**Calculated mean nearest-neighbour distance and surface energy of films with (11-20) faces that contain nitrogen**

The following table holds the mean nearest-neighbour distance and surface energy of 11 films with (11-20) faces that contain nitrogen. All values come from calculations with MACE-MPA-0 in MACE.

| crystal | crystal structure | film | mean nearest-neighbour distance (Å) | surface energy (J/m²) |
|---|---|---|---|---|
| YAl3N4(11-20) | P3m1 | 8.2 Å | 1.91 | 1.020 |
| InAlN2(11-20) | P3m1 | 8.3 Å | 1.93 | 1.306 |
| VN(11-20) | WC type | 6.8 Å | 1.97 | 2.107 |
| YSc2AlN4(11-20) | R3m | 6.4 Å | 2.01 | 1.752 |
| NbAlN2(11-20) | R-3m | 8.6 Å | 2.03 | 2.063 |
| WMoN(11-20) | R3m | 4.3 Å | 2.04 | 2.235 |
| WN(11-20) | WC type | 7.1 Å | 2.09 | 2.187 |
| Ga2AsN(11-20) | P3m1 | 7.2 Å | 2.10 | 0.181 |
| Nb2WCN2(11-20) | P3m1 | 7.4 Å | 2.10 | 2.269 |
| Nb3CN2(11-20) | P-6m2 | 4.5 Å | 2.11 | 2.288 |
| GaInSbN(11-20) | P3m1 | 3.9 Å | 2.12 | 0.247 |

Nb3CN2(11-20) has the highest surface energy in the table (2.288 J/m²), and Ga2AsN(11-20) has the lowest surface energy (0.181 J/m²). In this table the surface energy and the mean nearest-neighbour distance show no clear relation.